Quantum ESPRESSO was used with LDA for all entries. The table holds work function, mean nearest-neighbour distance and density of states near the Fermi level. It covers 6 films with (0001) faces.

```
crystal      crystal structure                     film  work function (eV)  mean nearest-neighbour distance (Å)  DOS within 0.2 eV of the Fermi level (states/eV per atom)
Ru(0001)                   hcp                   10.7 Å               5.332                                2.569                                                      1.125
Ru3Mo(0001)           P6_3/mmc                    6.4 Å               5.200                                2.572                                                      1.155
LiHg3(0001)           P6_3/mmc                    7.1 Å               4.365                                3.000                                                      0.401
LaY(0001)                    –   12 Å, Y at the surface               3.545                                3.382                                                      1.752
LaY2(0001)                   –    9 Å, Y at the surface               3.443                                3.444                                                      2.287
La(0001)                     –  12 Å, La at the surface               3.479                                3.486                                                      1.891
```

- The mean nearest-neighbour distance tends to go against the work function. Crystals whose work function is larger mostly have a mean nearest-neighbour distance that is smaller.
- La(0001) and LaY2(0001) break this trend. La(0001) has the larger work function of the two, 3.479 eV against 3.443 eV. Yet its mean nearest-neighbour distance is larger: 3.486 Å against 3.444 Å.
- Split the table into two groups. The 3 crystals that contain lanthanum have a mean work function of 3.489 eV. The rest average 4.966 eV.
- The top value of the work function belongs to Ru(0001): 5.332 eV. The bottom value belongs to LaY2(0001): 3.443 eV.